We calculate change in volume per atom, maximum gap near the Fermi level, substitution energy and maximum atomic spin moment for 18 indium-doped crystals that contain oxygen with r2SCAN, using the unnamed code, and list them below.

| crystal | crystal structure | defect | change in volume (%) | max. gap near the Fermi level (eV) | substitution energy (eV) | max. spin moment of an atom (μB) |
|---|---|---|---|---|---|---|
| BaNi2As2O8 | R-3 | In-doped, cell of 52 atoms | 1.70 | 2.3 | 0.9 | 1.68 |
| TiNiO3 | R-3 | In-doped, cell of 40 atoms | 2.08 | 2.0 | 0.0 | 1.60 |
| CaV2O5 | Pmmn | In-doped, cell of 32 atoms | 1.69 | 0.8 | 3.5 | 0.78 |
| Sr2Ti3O8 | C2/m | In-doped, cell of 26 atoms | 3.61 | 2.3 | 7.1 | 0.47 |
| MgMoO4 | C2/m | In-doped, cell of 24 atoms | 3.22 | 3.6 | 4.5 | 0.23 |
| Mg2SiO4 | P-3m1 | In-doped, cell of 42 atoms | 2.56 | 4.8 | 7.7 | 0.21 |
| SrLu2O4 | Cmcm | In-doped, cell of 28 atoms | 0.14 | 1.5 | 4.8 | 0.19 |
| NaTi2BiO6 | R3 | In-doped, cell of 40 atoms | 2.36 | 2.5 | 6.7 | 0.17 |
| Ti3PbO7 | P2_1/m | In-doped, cell of 44 atoms | -0.98 | 2.3 | 0.7 | 0.15 |
| SrZrO3 | Pnma | In-doped, cell of 40 atoms | 0.28 | 4.2 | 8.1 | 0.12 |
| ZrO2 | P2_1/c | In-doped, cell of 48 atoms | 0.53 | 4.0 | 8.2 | 0.12 |
| Sr4SnO6 | R-3c | In-doped, cell of 44 atoms | 0.24 | 3.7 | 2.4 | 0.12 |
| Mg2SiGeO6 | R3 | In-doped, cell of 40 atoms | 4.29 | 4.7 | 6.5 | 0.09 |
| La2MgGeO6 | R-3 | In-doped, cell of 40 atoms | 3.29 | 4.8 | 3.6 | 0.07 |
| SrSnB2O6 | R-3 | In-doped, cell of 40 atoms | 1.16 | 4.4 | 2.4 | 0.06 |
| MgZnSiO4 | Imma | In-doped, cell of 56 atoms | 2.19 | 3.3 | 4.5 | 0.06 |
| Th2SiGeO8 | I-4m2 | In-doped, cell of 48 atoms | 1.78 | 4.8 | 3.6 | 0.05 |
| ZrHf3O8 | P-42m | In-doped, cell of 48 atoms | 0.73 | 4.9 | 8.3 | 0.04 |

No clear trend links change in volume per atom to maximum gap near the Fermi level in this table. Of all entries, In-doped Ti3PbO7 shows the smallest change in volume per atom, -0.98 %, and In-doped Mg2SiGeO6 the largest change in volume per atom, 4.29 %.

The defects are neutral. Their energies refer to atoms exchanged with the pure elements.